## Crystals that contain arsenic: elastic constant C13, minimum optical phonon frequency, density and Young's modulus

This table gives 9 crystals that contain arsenic and their elastic constant C13, minimum optical phonon frequency, density and Young's modulus. All values come from PBE calculations run in the unnamed plane-wave code.

```
crystal      structure  C13 (GPa)  min. optical phonon at Γ (cm⁻¹)  density (g/cm³)  Young's modulus (GPa)
Al2SbAs            R3m      28.48                            60.11              3.9                  83.16
In2AsP            P3m1      27.32                            36.13              5.0                  69.03
MgGa2As2          R-3m      29.65                            68.01              4.7                  80.47
Al2Ga2Sb3As        R3m      24.90                            38.94              4.6                  71.02
AlGa2SbAs2        P3m1      26.48                            48.33              4.7                  81.96
GaIn2Sb2As        P3m1      22.23                            33.92              5.3                  58.84
GaInAs2N4         P3m1      63.04                            76.78              5.7                  74.69
Ca3BAsO3      P6_3/mmc      28.34                            76.86              3.1                 104.22
MoSiAs          P4/nmm     103.19                           122.77              7.1                 215.58
```

The minimum optical phonon frequency ranges from 33.92 cm⁻¹ for GaIn2Sb2As to 122.77 cm⁻¹ for MoSiAs. Most crystals with a higher minimum optical phonon frequency also show a higher elastic constant C13. The tendency does not hold for Ca3BAsO3 and MgGa2As2. The minimum optical phonon frequency of Ca3BAsO3 is higher: 76.86 cm⁻¹ against 68.01 cm⁻¹. But its elastic constant C13 is lower: 28.34 GPa against 29.65 GPa. Averaged over the 4 crystals that contain antimony, the minimum optical phonon frequency is 45.33 cm⁻¹. Averaged over the others, it is 76.11 cm⁻¹. GaInAs2N4 and Ca3BAsO3 show how the elastic constant C13 can differ at a similar minimum optical phonon frequency. The minimum optical phonon frequency is 76.78 cm⁻¹ and 76.86 cm⁻¹. The elastic constant C13 is 63.04 GPa and 28.34 GPa. Calculations with PBE usually overestimate volumes slightly. This makes the densities slightly too low.